The following table presents calculated values of the lattice parameter a, density, band gap and density of states near the Fermi level for 7 crystals of space group R3. The calculations were performed in SIESTA with PW91.

| crystal | a (Å) | density (g/cm³) | band gap (eV) | DOS within 0.2 eV of the Fermi level (states/eV per atom) |
|---|---|---|---|---|
| In4Ni3Pt | 7.412 | 10.314 | 0.00 | 0.44 |
| Ta3Nb3AlPt | 7.348 | 12.356 | 0.00 | 1.33 |
| Nb3AlPtW3 | 7.248 | 13.099 | 0.00 | 1.22 |
| Nb3AlPtMo3 | 7.218 | 9.902 | 0.00 | 1.23 |
| Ga4Ni3Pt | 6.728 | 9.961 | 0.00 | 0.33 |
| Al4Ni3Pt | 6.648 | 7.607 | 0.00 | 0.27 |
| TiAlBi2O6 | 5.579 | 8.123 | 0.00 | 0.36 |

The highest density in the table belongs to Nb3AlPtW3, at 13.099 g/cm³, while the lowest is that of Al4Ni3Pt, at 7.607 g/cm³. A tendency can be observed for the lattice parameter a to be larger in crystals whose density is higher, though not without exceptions. Compared with In4Ni3Pt, Nb3AlPtW3 has the higher density (13.099 g/cm³ against 10.314 g/cm³) and nevertheless the smaller lattice parameter a (7.248 Å against 7.412 Å), contrary to the tendency.

As PW91 typically yields slightly larger volumes than are measured, the calculated densities are usually slightly lower than measured ones.